Effective hole mass and energy above the bulk in a set of sheets that contain tin

The following table gives calculated values for the effective hole mass and energy above the bulk of 10 sheets that contain tin. All values come from PBE+D3(BJ) calculations performed in VASP.

| crystal | form | hole mass (mₑ) | energy above the bulk (J/m²) |
|---|---|---|---|
| BaSnF4 | 2 layers | 1.79 | 0.276 |
| HgSnSe2 | 2 layers | 1.65 | 0.500 |
| SnSe2 | 4 layers | 1.11 | 0.372 |
| Pt3SnS8 | 2 layers | 0.84 | 0.507 |
| Sn5SeS9 | single layer | 0.44 | 0.329 |
| Sn3SeS5 | 2 layers | 0.44 | 0.338 |
| Sn4SeS7 | single layer | 0.44 | 0.324 |
| GeSn3Se7S | single layer | 0.36 | 0.361 |
| Sn5Se7S3 | 2 layers | 0.33 | 0.367 |
| ZnSnSe2 | single layer | 0.23 | 0.356 |

The energy above the bulk ranges from 0.276 J/m² for BaSnF4 to 0.507 J/m² for Pt3SnS8. Within this set, the effective hole mass does not follow the energy above the bulk in any recognizable way. With energies above the bulk of 0.500 J/m² and 0.507 J/m², HgSnSe2 and Pt3SnS8 are almost alike in this respect, whereas their effective hole masses, 1.65 mₑ and 0.84 mₑ, are clearly apart.